### Computed layer spacing, mean nearest-neighbour distance and band gap for sheets that contain indium

This memo covers 13 sheets that contain indium. Their layer spacing, mean nearest-neighbour distance and band gap come from rev-vdW-DF2 calculations run in VASP 6.6.1 and are given in the table that follows.

```
crystal,form,layer spacing (Å),mean nearest-neighbour distance (Å),band gap (eV)
InI,2 layers,6.3529,3.2368,1.751
GaInS2,"parallel, S over S",8.6347,2.4491,1.464
In2BrCl,3 layers,6.1356,2.9444,1.308
In2SeS,2 layers,8.3410,2.5768,1.113
Ga2InSe3,2 layers,8.1615,2.5246,1.050
In3Se2S,2 layers,8.2911,2.6181,0.986
GaInTeSe,2 layers,5.1851,2.6129,0.672
InSbTe2Se,2 layers,9.8331,2.9490,0.145
In2O,"parallel, In over O",6.6389,2.4446,0.000
In2BiAs,3 layers,4.9395,2.9070,0.000
In2Te3,2 layers,9.4936,2.9538,0.000
VInGeC,2 layers,8.2380,2.3196,0.000
ScInSe3,2 layers,9.7754,2.6034,0.000
```

In this table, mean nearest-neighbour distance and band gap show no clear relation to each other.